### Electron affinity and surface energy in a set of films with (101) faces that contain oxygen

The table below gives the electron affinity and surface energy of 7 films with (101) faces that contain oxygen, calculated with HSE06 in VASP 6.6.1.

| crystal | crystal structure | film | electron affinity (eV) | surface energy (J/m²) |
|---|---|---|---|---|
| SiO2(101) | rutile | 9.0 Å | 2.1 | 2.1 |
| BeO(101) | P4_2/mnm | 4.6 Å | 1.4 | 1.6 |
| SnO2(101) | rutile | 5.3 Å | 6.0 | 1.5 |
| ZrGeO4(101) | I4_1/a | 4.4 Å | 3.1 | 1.1 |
| GeO2(101) | P4_12_12 | 12.3 Å | 4.6 | 0.9 |
| CaWO4(101) | I4_1/a | 14.2 Å | 1.4 | 0.6 |
| TiO2(101) | I4_1/amd | 10.5 Å | 4.4 | 0.6 |

The electron affinity does not follow the surface energy in any clear way across this set.